We calculated the surface energy and band gap of 7 films with (11-20) faces with PBE, using GPAW 26.7.0, and list them in the following table.

```
crystal	crystal structure	film	surface energy (J/m²)	band gap (eV)
Al2CS(11-20)	R-3m	6.4 Å	1.42	0.453
YAuGe(11-20)	P6_3mc	8.9 Å	1.23	0.000
Ga2SbAs(11-20)	P3m1	4.2 Å	0.34	1.541
ZrHfSe4(11-20)	R-3m	7.5 Å	0.28	0.000
MgZn3Se2S2(11-20)	P3m1	4.0 Å	0.26	2.857
CdS(11-20)	NiAs type	7.6 Å	0.18	1.555
Hg2PBr(11-20)	R3m	6.5 Å	0.05	1.836
```

- In most cases, the larger the band gap, the lower the surface energy.
- Exceptions exist. One is Al2CS(11-20), whose band gap of 0.453 eV is larger than the 0.000 eV of ZrHfSe4(11-20), while its surface energy of 1.42 J/m² is higher than the 0.28 J/m² of ZrHfSe4(11-20).
- Hg2PBr(11-20) sits at the bottom of the surface energy range with 0.05 J/m², and Al2CS(11-20) at the top with 1.42 J/m².